### Calculated minimum optical phonon frequency and elastic constant C12 for crystals of space group I-4m2

The table below lists the minimum optical phonon frequency and elastic constant C12 of 12 crystals of space group I-4m2, all calculated with PBEsol in VASP.

| crystal | min. optical phonon at Γ (cm⁻¹) | C12 (GPa) |
|---|---|---|
| NbAl2Ru | 140 | 154.42 |
| B3AsN2 | 256 | 62.13 |
| Mg2CdS3 | 68 | 36.74 |
| Ga2BP3 | 94 | 36.73 |
| Be2CdS3 | 86 | 34.03 |
| Zn3TeS2 | 57 | 32.01 |
| Al3Ga2As4P | 60 | 29.22 |
| Cd3Te2S | 30 | 29.09 |
| Al2InSbP2 | 66 | 28.97 |
| BaMgAl3 | 108 | 27.53 |
| In5As4P | 43 | 27.24 |
| Ga3In2As4P | 48 | 25.64 |

Of all the entries, NbAl2Ru comes out with the highest elastic constant C12 (154.42 GPa) and Ga3In2As4P with the lowest elastic constant C12 (25.64 GPa). Crystals with a higher elastic constant C12 mostly show a higher minimum optical phonon frequency as well, with some exceptions. This does not hold for Zn3TeS2 and BaMgAl3. The elastic constant C12 of Zn3TeS2 is higher (32.01 GPa against 27.53 GPa), but its minimum optical phonon frequency of 57 cm⁻¹ is lower than the 108 cm⁻¹ of BaMgAl3.